What follows are the calculated density, Young's modulus, transverse speed of sound and longitudinal speed of sound of 6 crystals that contain silicon. The method was PBEsol, and the program was SIESTA.

<table>
<tr><th>crystal</th><th>structure</th><th>density (g/cm³)</th><th>Young's modulus (GPa)</th><th>transverse speed of sound (km/s)</th><th>longitudinal speed of sound (km/s)</th></tr>
<tr><td>TiSi</td><td>Pnma</td><td>4.320</td><td>255</td><td>4.91</td><td>8.236</td></tr>
<tr><td>Si2Sn</td><td>P3m1</td><td>3.889</td><td>103</td><td>3.27</td><td>5.606</td></tr>
<tr><td>Ca6SiGeO2</td><td>Fm-3m</td><td>3.032</td><td>127</td><td>4.23</td><td>6.716</td></tr>
<tr><td>Mg6SiTe2C</td><td>Fm-3m</td><td>3.426</td><td>79</td><td>3.04</td><td>5.309</td></tr>
<tr><td>ZrPtSi</td><td>half-Heusler</td><td>9.284</td><td>183</td><td>2.72</td><td>5.356</td></tr>
<tr><td>Mg2SiGeP4</td><td>I-4</td><td>2.612</td><td>79</td><td>3.40</td><td>6.502</td></tr>
</table>

Of all the crystals here, ZrPtSi has the highest density, at 9.284 g/cm³. Mg2SiGeP4 has the lowest, at 2.612 g/cm³. In most cases, the crystals with the higher density also show the higher Young's modulus. The tendency does not hold for Si2Sn and Ca6SiGeO2. Of the two, Si2Sn has the higher density, at 3.889 g/cm³ compared with 3.032 g/cm³. But its Young's modulus of 103 GPa is lower than the 127 GPa of Ca6SiGeO2.